The table below lists the maximum atomic spin moment and maximum gap near the Fermi level of 13 point defects in crystals that contain lithium, as calculated with PBE in CP2K 2026.2. The calculations were performed on structures that had been relaxed beforehand with PBEsol.

```
crystal      crystal structure                                                                       defect  max. spin moment of an atom (μB)  max. gap near the Fermi level (eV)
Li6MgCl8                 Fm-3m                                   Cl vacancy (5-fold site), cell of 29 atoms                              0.53                               3.561
LiAlO2                    R-3m  F interstitial, −0.75% biaxial strain in the (0001) plane, cell of 29 atoms                              0.49                               4.612
Li2SiO3                 Cmc2_1                                                   In-doped, cell of 36 atoms                              0.31                               3.958
LiCl                      Immm          Se-doped, +1.6% biaxial strain in the (110) plane, cell of 32 atoms                              0.84                               4.592
Li2MnF4                   Cmmm                                    F vacancy (4-fold site), cell of 27 atoms                              4.92                               1.027
Li2VAlO4                  Pmmn                                           Li-on-V antisite, cell of 32 atoms                              1.58                               1.607
Li2NbBiO6                  R-3                                                 Li vacancy, cell of 39 atoms                              0.17                               1.401
Li7NbO6                     R3                                                   Hg-doped, cell of 28 atoms                              0.48                               1.766
LiNbO3                     R3c                                                 Nb vacancy, cell of 39 atoms                              1.02                               1.847
Li8SnO6                    R-3                                                                     6.25% Pb                              0.39                               1.473
NaLiCrO4                  Cmcm                                                   Ta-doped, cell of 28 atoms                              0.29                               2.373
Na3Li3I2Cl4               P2/m                                   Cl vacancy (site 1 of 2), cell of 23 atoms                              0.31                               1.319
Li2TaNbO6                   R3                                                 Ta vacancy, cell of 39 atoms                              1.02                               1.896
```

The maximum gap near the Fermi level ranges from 1.027 eV for the F vacancy in Li2MnF4 to 4.612 eV for the F interstitial in LiAlO2. From these data, no systematic connection between maximum atomic spin moment and maximum gap near the Fermi level can be identified.